# Crystals of space group P-62m compared by volume per atom, minimum direct gap and density

Here are 12 crystals of space group P-62m, each with its volume per atom, minimum direct gap and density as calculated by PBEsol. The calculations were run in Quantum ESPRESSO 7.5.

```
crystal,volume per atom (Å³),minimum direct gap (eV),density (g/cm³)
K5NaSe3,35.0,1.164,2.4
NaS,22.0,1.676,2.1
K5AgS3,31.9,1.238,2.3
CaLiP,18.8,1.280,2.3
KSe,33.2,1.210,3.0
SrLiP,21.7,1.215,3.2
LiO,8.1,2.864,2.4
Cs5NaSe3,43.9,1.213,3.9
Ba2H3NO6,13.0,2.622,4.1
CsO,24.1,2.046,5.1
Mg4AsI5,35.0,1.290,3.8
BaLiP,24.9,0.701,3.9
```

Knowing the density of a crystal here tells us little about its volume per atom. Density follows directly from two numbers: the average mass of an atom and the space each atom occupies. Dividing the first, in u, by the second, in Å³, and multiplying by 1.6605 yields the density in g/cm³.

On average, the density is 3.9 g/cm³ for the 3 crystals that contain oxygen and 3.0 g/cm³ for the remaining ones. The highest density belongs to CsO (5.1 g/cm³), while NaS has the lowest (2.1 g/cm³).